**Table of effective electron mass, volume per atom, effective hole mass and density for crystals that contain hafnium**

Calculations with PBEsol in GPAW 26.7.0 give the effective electron mass, volume per atom, effective hole mass and density of 6 crystals that contain hafnium. The table collects the results.

<table>
<tr><th>crystal</th><th>structure</th><th>electron mass (mₑ)</th><th>volume per atom (Å³)</th><th>hole mass (mₑ)</th><th>density (g/cm³)</th></tr>
<tr><td>HfGe3O8</td><td>C2/m</td><td>0.286</td><td>10.237</td><td>1.5</td><td>7.088</td></tr>
<tr><td>HfSiGeN4</td><td>Cc</td><td>0.349</td><td>11.490</td><td>1.5</td><td>6.921</td></tr>
<tr><td>HfGeO4</td><td>R-3m</td><td>0.371</td><td>9.936</td><td>1.0</td><td>8.777</td></tr>
<tr><td>HfZnP2</td><td>R3m</td><td>0.821</td><td>22.048</td><td>0.6</td><td>5.758</td></tr>
<tr><td>CaHfS3</td><td>P3m1</td><td>0.843</td><td>21.359</td><td>0.6</td><td>4.894</td></tr>
<tr><td>ZrHfSi2O8</td><td>Imm2</td><td>1.152</td><td>10.279</td><td>1.7</td><td>6.110</td></tr>
</table>

An inverse trend is visible. Crystals with a higher density mostly show a smaller volume per atom. Not every pair follows this. HfSiGeN4 has a density of 6.921 g/cm³, and ZrHfSi2O8 one of 6.110 g/cm³. The volume per atom of HfSiGeN4 is larger, however, at 11.490 Å³ compared with 10.279 Å³. Why is HfSiGeN4 denser than ZrHfSi2O8, when its volume per atom is larger? The answer lies in the mean atomic mass, 47.9 u for HfSiGeN4 and 37.8 u for ZrHfSi2O8. Density is this mass divided by the volume per atom. At the top of the range lies HfGeO4, with a density of 8.777 g/cm³. At the bottom lies CaHfS3, with 4.894 g/cm³.